We ran LDA calculations in GPAW 26.7.0 on 11 crystals that contain nitrogen, and the table shows the resulting volume per atom, density and formation energy.

\begin{tabular}{lrrr}
\hline
crystal & volume per atom (Å³) & density (g/cm³) & formation energy (eV/atom) \\
\hline
ZrHfTi2N4 (Cm) & 10.30 & 8.49 & -2.121 \\
ZrSiN2O (Cc) & 14.97 & 3.62 & -2.071 \\
ZrNbN2 (I4\_1/amd) & 10.81 & 8.15 & -1.815 \\
HfNb2N3 (I4/mmm) & 10.58 & 10.63 & -1.684 \\
SiGeN2O (Cc) & 12.72 & 3.78 & -1.351 \\
Nb2MoN3 (P-6m2) & 10.14 & 8.84 & -1.293 \\
Al2InP2N (P3m1) & 18.10 & 3.74 & -0.499 \\
ZnGeN2 (Pna2\_1) & 11.01 & 6.26 & -0.488 \\
Li4Zn4PN3 (P-43m) & 10.54 & 4.76 & -0.405 \\
InN (zinc blende) & 14.97 & 7.14 & -0.171 \\
GaBPN (P-6m2) & 14.67 & 3.55 & -0.089 \\
\hline
\end{tabular}

Sorting the table by density shows the volume per atom mostly falling, so crystals with a higher density usually have a smaller volume per atom. One exception to this is InN, which has a higher density than SiGeN2O (7.14 g/cm³ against 3.78 g/cm³), yet its volume per atom of 14.97 Å³ is larger than the 12.72 Å³ of SiGeN2O. InN ends up denser than SiGeN2O even though its volume per atom is larger. The explanation lies in the mean atomic mass, 64.41 u for InN against 28.95 u for SiGeN2O, because density is that mass divided by the volume per atom. HfNb2N3 shows the highest density in this set, 10.63 g/cm³, and GaBPN the lowest, 3.55 g/cm³.